**Density of states near the Fermi level and work function of films that contain vanadium**

Calculated with WC in GPAW, the density of states near the Fermi level and work function of 6 films that contain vanadium are listed here. The crystal structures were relaxed beforehand with PBEsol.

| crystal | crystal structure | film | DOS within 0.2 eV of the Fermi level (states/eV per atom) | work function (eV) |
|---|---|---|---|---|
| VO2(100) | P4_2/mnm | 11.3 Å | 0.46 | 5.79 |
| VP(10-10) | NiAs type | 5.3 Å | 0.96 | 4.89 |
| TaVC2(110) | P4/mmm | 6.5 Å | 0.64 | 3.83 |
| VSi2(0001) | P6_222 | 6.3 Å | 1.06 | 4.22 |
| VZn3(111) | Cu3Au type | 8.7 Å | 1.05 | 4.40 |
| V4GaS8(001) | F-43m | 14.4 Å | 0.56 | 5.28 |

The work function is largest for VO2(100) and smallest for TaVC2(110). Work function and density of states near the Fermi level tend to move in opposite directions in this table. VZn3(111) and TaVC2(110) go against this tendency. The work function of VZn3(111) is 4.40 eV and that of TaVC2(110) is 3.83 eV, but the density of states near the Fermi level of VZn3(111), 1.05 states/eV per atom, is higher than that of TaVC2(110), 0.64 states/eV per atom.